# Calculated elastic constant C12, volume per atom and elastic constant C11 for crystals that contain silver

UPET was used with PET-OMat-S for all entries. The table holds elastic constant C12, volume per atom and elastic constant C11. It covers 10 crystals that contain silver.

<table>
<tr><th>crystal</th><th>structure</th><th>C12 (GPa)</th><th>volume per atom (Å³)</th><th>C11 (GPa)</th></tr>
<tr><td>AgPt3B</td><td>P6/mmm</td><td>152.2</td><td>14.91</td><td>265.98</td></tr>
<tr><td>AgPtW6</td><td>Pm-3</td><td>145.2</td><td>16.17</td><td>484.90</td></tr>
<tr><td>CuAgPd2</td><td>Heusler</td><td>129.7</td><td>15.18</td><td>137.21</td></tr>
<tr><td>Ta2Ag</td><td>CdI2 type</td><td>129.4</td><td>18.19</td><td>227.32</td></tr>
<tr><td>Co5Ag6Ir</td><td>P3m1</td><td>119.0</td><td>14.72</td><td>222.87</td></tr>
<tr><td>ZrAg3B2</td><td>P6/mmm</td><td>116.5</td><td>14.68</td><td>183.23</td></tr>
<tr><td>NiCuAg</td><td>P3m1</td><td>104.4</td><td>13.47</td><td>221.46</td></tr>
<tr><td>CoAg2Sn</td><td>P4/nmm</td><td>75.8</td><td>16.96</td><td>136.99</td></tr>
<tr><td>LiAgPbN2</td><td>P-4m2</td><td>71.4</td><td>15.66</td><td>122.99</td></tr>
<tr><td>Sr2AgPtAs2</td><td>P-6m2</td><td>70.5</td><td>24.93</td><td>123.13</td></tr>
</table>

Sr2AgPtAs2 has the largest volume per atom in the table, at 24.93 Å³. NiCuAg has the smallest, at 13.47 Å³. Sort the crystals by elastic constant C12. The volume per atom then shows no clear order.